# Mean nearest-neighbour distance, Debye temperature, elastic constant C12 and Poisson's ratio, calculated for crystals that contain scandium

Listed below are mean nearest-neighbour distance, Debye temperature, elastic constant C12 and Poisson's ratio of 15 crystals that contain scandium. All values were calculated with r2SCAN using the unnamed plane-wave code.

| crystal | structure | mean nearest-neighbour distance (Å) | elastic Debye temperature (K) | C12 (GPa) | Poisson's ratio |
|---|---|---|---|---|---|
| ScAl3O6 | R3 | 1.8826 | 891.99 | 177.2 | 0.265 |
| CuScO2 | R-3m | 1.8954 | 470.45 | 72.5 | 0.352 |
| ScAlO3 | R-3 | 1.9182 | 797.43 | 174.0 | 0.289 |
| ScAlBi2O6 | P-6m2 | 2.0464 | 366.71 | 142.7 | 0.362 |
| Sc3InO6 | R3 | 2.0706 | 601.92 | 158.8 | 0.308 |
| Sc3GaN4 | R-3m | 2.2062 | 761.52 | 129.9 | 0.252 |
| Sc5GaN6 | P-3m1 | 2.2206 | 805.77 | 123.6 | 0.233 |
| YSc2N3 | P-3m1 | 2.3025 | 776.92 | 100.4 | 0.198 |
| LiScCo4Se8 | F-43m | 2.4196 | 284.98 | 64.3 | 0.332 |
| Sc2FeGe2Sn4 | I4/mmm | 2.6572 | 259.06 | 64.5 | 0.332 |
| ScAs | rock salt | 2.7372 | 429.55 | 35.5 | 0.226 |
| La3ScN | Pm-3m | 2.8054 | 257.22 | 39.4 | 0.269 |
| Sc4Al3Ru | Im-3m | 2.8820 | 487.64 | 80.3 | 0.242 |
| ScAg | CsCl type | 2.9565 | 282.08 | 76.3 | 0.334 |
| ScBi | rock salt | 3.0050 | 239.42 | 24.0 | 0.258 |

Broadly, Debye temperature rises with elastic constant C12. ScAlBi2O6 and YSc2N3 go against this tendency. The elastic constant C12 of ScAlBi2O6 is 142.7 GPa and that of YSc2N3 is 100.4 GPa, but the Debye temperature of ScAlBi2O6, 366.71 K, is lower than that of YSc2N3, 776.92 K. For the 5 crystals that contain oxygen, the elastic constant C12 averages 145.0 GPa. The remaining crystals average 73.8 GPa.